# Films with (10-10) faces: band gap and electron affinity

This covers 11 films with (10-10) faces. For each one the table gives band gap and electron affinity, calculated with PBE in VASP.

<table>
<tr><th>crystal</th><th>crystal structure</th><th>film</th><th>band gap (eV)</th><th>electron affinity (eV)</th></tr>
<tr><td>AlAuO2(10-10)</td><td>P6_3/mmc</td><td>10.2 Å</td><td>0.272</td><td>4.63</td></tr>
<tr><td>NaSrP(10-10)</td><td>P-62m</td><td>6.7 Å</td><td>0.364</td><td>2.45</td></tr>
<tr><td>Na3Sb(10-10)</td><td>P6_3/mmc</td><td>4.6 Å</td><td>0.373</td><td>2.41</td></tr>
<tr><td>Si(10-10)</td><td>P6_3/mmc</td><td>10.0 Å, H-capped</td><td>0.835</td><td>3.76</td></tr>
<tr><td>SiGe(10-10)</td><td>wurtzite</td><td>10.3 Å, H-capped</td><td>0.860</td><td>3.58</td></tr>
<tr><td>AgHF2(10-10)</td><td>R-3m</td><td>6.7 Å</td><td>0.973</td><td>5.39</td></tr>
<tr><td>Cd3Te2Se(10-10)</td><td>–</td><td>12 Å, Se at the surface</td><td>1.081</td><td>4.45</td></tr>
<tr><td>MgTe(10-10)</td><td>NiAs type</td><td>14.7 Å</td><td>1.248</td><td>4.42</td></tr>
<tr><td>SiO2(10-10)</td><td>P3_121</td><td>7.2 Å</td><td>2.000</td><td>5.46</td></tr>
<tr><td>SiC(10-10)</td><td>P6_3mc</td><td>10.7 Å, H-capped</td><td>2.566</td><td>2.42</td></tr>
<tr><td>Cs2BrCl(10-10)</td><td>R-3m</td><td>7.4 Å</td><td>3.619</td><td>1.42</td></tr>
</table>

The band gap ranges from 0.272 eV for AlAuO2(10-10) to 3.619 eV for Cs2BrCl(10-10). I looked for a relation between electron affinity and band gap. In this table there isn't a clear one. Compare Na3Sb(10-10) and SiC(10-10). Their electron affinities are close, 2.41 eV and 2.42 eV. Their band gaps, 0.373 eV and 2.566 eV, are clearly apart.